### Results for crystals that contain cobalt: shear modulus, formation energy and elastic constant C44

Below are calculated values for 8 crystals that contain cobalt. The table gives the shear modulus, formation energy and elastic constant C44, computed with PET-OMat-S in UPET.

| crystal | structure | shear modulus (GPa) | formation energy (eV/atom) | C44 (GPa) |
|---|---|---|---|---|
| Al5CoRh4 | P4/m | 93.14 | -0.9797 | 110.5 |
| Al4Co3Rh | Im-3m | 91.77 | -0.6994 | 128.9 |
| Co4Ni3Cu | P-4m2 | 86.61 | 0.0336 | 128.9 |
| MnCoPt6 | P4/mmm | 74.75 | -0.2115 | 97.8 |
| Fe2Co4GePb | P4/mmm | 50.44 | 0.0847 | 74.7 |
| Al2CoCu | R3m | 49.71 | -0.0261 | 57.8 |
| Co3NiSn4 | R3 | 44.73 | 0.0276 | 42.4 |
| Zn8Co5 | I-43m | 43.26 | -0.0123 | 46.9 |

In general, a higher shear modulus goes with a higher elastic constant C44. Al5CoRh4 and Co4Ni3Cu break the tendency. With 93.14 GPa, Al5CoRh4 has a higher shear modulus than Co4Ni3Cu, which has 86.61 GPa. Yet the elastic constant C44 of Al5CoRh4, 110.5 GPa, is lower than that of Co4Ni3Cu, 128.9 GPa. The shear modulus is highest for Al5CoRh4 (93.14 GPa) and lowest for Zn8Co5 (43.26 GPa).